Calculated c-axis lattice thermal conductivity at 300 K and elastic constant C44 for crystals with the wurtzite structure

This table covers 10 crystals with the wurtzite structure. Listed are c-axis lattice thermal conductivity at 300 K and elastic constant C44, calculated at the PET-OMat-S level with UPET 0.3.1.

```
crystal  c-axis lattice thermal conductivity at 300 K (W/(m K))  C44 (GPa)
AlP                                                          76         39
InAs                                                         21         21
ZnSe                                                         14         23
ZnO                                                          54         41
CdSe                                                          9         14
ZnTe                                                         13         17
MgS                                                          35         18
MgTe                                                         13         10
SiC                                                         352        153
BP                                                          318        137
```

The table shows a tendency for elastic constant C44 to be higher where c-axis lattice thermal conductivity at 300 K is higher. MgS and ZnSe do not fit this pattern. C-axis lattice thermal conductivity at 300 K is higher for MgS (35 W/(m K) against 14 W/(m K)), while its elastic constant C44 is lower (18 GPa against 23 GPa). SiC has the highest elastic constant C44, 153 GPa, and MgTe the lowest, 10 GPa.